Calculated values of defect formation energy and outward shift of the neighbours across silicon vacancies

For 14 silicon vacancies, the defect formation energy and outward shift of the neighbours were calculated with PET-OMat-S using UPET, and the results are collected in the table below.

```
crystal   crystal structure                                                      defect  defect formation energy (eV)  mean outward shift of neighbours (Å)
MoSiC2               P6_3mc                                Si vacancy, cell of 31 atoms                           4.1                                  0.21
SiGeO4                 Cmmm                                Si vacancy, cell of 47 atoms                          13.9                                  0.14
ZrCuSiP              P4/nmm                                Si vacancy, cell of 31 atoms                           2.0                                  0.01
ZrTi3Si8               Amm2  Si vacancy (next to 4 Si, 3 Ti and 1 Zr), cell of 35 atoms                           1.4                                 -0.01
NbSi2                P6_222                                Si vacancy, cell of 26 atoms                           1.4                                 -0.02
TiTaSi4              P2_1/m                  Si vacancy (site 4 of 4), cell of 23 atoms                           0.9                                 -0.02
TiNbSi4                Amm2                  Si vacancy (site 3 of 4), cell of 29 atoms                           1.0                                 -0.03
Ti3TaSi8                 Cm                  Si vacancy (site 1 of 6), cell of 23 atoms                           0.6                                 -0.03
LaTi3Si4                 Pm                  Si vacancy (site 2 of 4), cell of 31 atoms                           1.0                                 -0.07
Si15Ge                 Amm2                  Si vacancy (site 3 of 8), cell of 31 atoms                           3.3                                 -0.13
Si4Ge5Sn                R3m                  Si vacancy (site 1 of 4), cell of 29 atoms                           2.5                                 -0.17
Si7Ge8Sn                 Cm                  Si vacancy (site 6 of 7), cell of 31 atoms                           2.2                                 -0.29
Si13C3                   Pm                 Si vacancy (site 4 of 13), cell of 31 atoms                           1.5                                 -0.36
Si3Ge                 P-4m2                 Si vacancy (next to 4 Si), cell of 63 atoms                           3.4                                 -0.39
```

Sorting by outward shift of the neighbours does not bring the defect formation energy into any recognisable order. At 0.21 Å, the outward shift of the neighbours of the Si vacancy in MoSiC2 is the largest in the set. At the other end, the Si vacancy in Si3Ge has an outward shift of the neighbours of -0.39 Å. Defect energies are given for neutral defects, with atoms exchanged with the pure elements.